### Crystals of two elements, with calculated density and volume per atom

The following 12 crystals of two elements were calculated with BLYP+D3(BJ) in the unnamed plane-wave code, and the table reports their density and volume per atom. Unlike the other columns, the mean atomic mass is obtained from the formula rather than from the calculations.

\begin{tabular}{lrrr}
\hline
crystal & density (g/cm³) & mean atomic mass (u) & volume per atom (Å³) \\
\hline
TiH (rock salt) & 4.83 & 24.44 & 8.40 \\
VH (rock salt) & 6.05 & 25.98 & 7.13 \\
AlNi (CsCl type) & 6.25 & 42.84 & 11.39 \\
ZnS (wurtzite) & 4.14 & 48.72 & 19.55 \\
SnO2 (I4\_1/amd) & 5.93 & 50.24 & 14.07 \\
AlAs (zinc blende) & 3.77 & 50.95 & 22.42 \\
ZrS (rock salt) & 5.89 & 61.64 & 17.39 \\
WSi2 (I4/mmm) & 10.05 & 80.00 & 13.22 \\
WC (rock salt) & 15.63 & 97.93 & 10.40 \\
InPd (CsCl type) & 10.55 & 110.62 & 17.41 \\
PtSe2 (CdI2 type) & 9.77 & 117.67 & 20.00 \\
HfPd (CsCl type) & 13.31 & 142.46 & 17.77 \\
\hline
\end{tabular}

Taken as a whole, the entries with a higher density also show a higher mean atomic mass in most cases. VH and AlAs run counter to this tendency. VH has the higher density of the two, 6.05 g/cm³ against 3.77 g/cm³, but a lower mean atomic mass, 25.98 u against 50.95 u.

The atoms of AlAs occupy more space than those of VH (22.42 Å³ against 7.13 Å³ per atom). This outweighs their greater mass and makes AlAs the less dense crystal, since density is the mean atomic mass divided by the volume per atom. The density is highest for WC and lowest for AlAs, with values of 15.63 g/cm³ and 3.77 g/cm³ respectively.